Each row gives the calculated shear modulus, bulk modulus and elastic constant C11 of one of 12 crystals of space group P-6m2 (MACE-MPA-0, MACE).

```
crystal    shear modulus (GPa)  bulk modulus (GPa)  C11 (GPa)
NbCrC2                  112.14              304.07        426
TaVN2                   104.91              255.76        456
TaV2N3                   98.52              253.96        429
ZrVN2                   116.51              214.92        376
ZnSiN2                   74.12              206.77        246
Ni4PtGe                  33.02              189.65        269
LuCo4Ni                  66.23              165.05        252
Cr3Fe3Ge2                53.80              146.87        238
La2FeBiO6                39.63              120.74        175
V3Cu3Sn2                 43.83              111.24        170
Mg3ZnSe4                 18.93               47.96         77
CaCdAsCl                 12.88               43.19         65
```

The elastic constant C11 is highest for TaVN2, at 456 GPa, and lowest for CaCdAsCl, at 65 GPa. Crystals with a higher bulk modulus mostly have a higher elastic constant C11 as well. Compare NbCrC2 and TaVN2: the bulk modulus is 304.07 GPa against 255.76 GPa, so higher for NbCrC2, but the elastic constant C11 of NbCrC2, 426 GPa, is lower than the 456 GPa of TaVN2.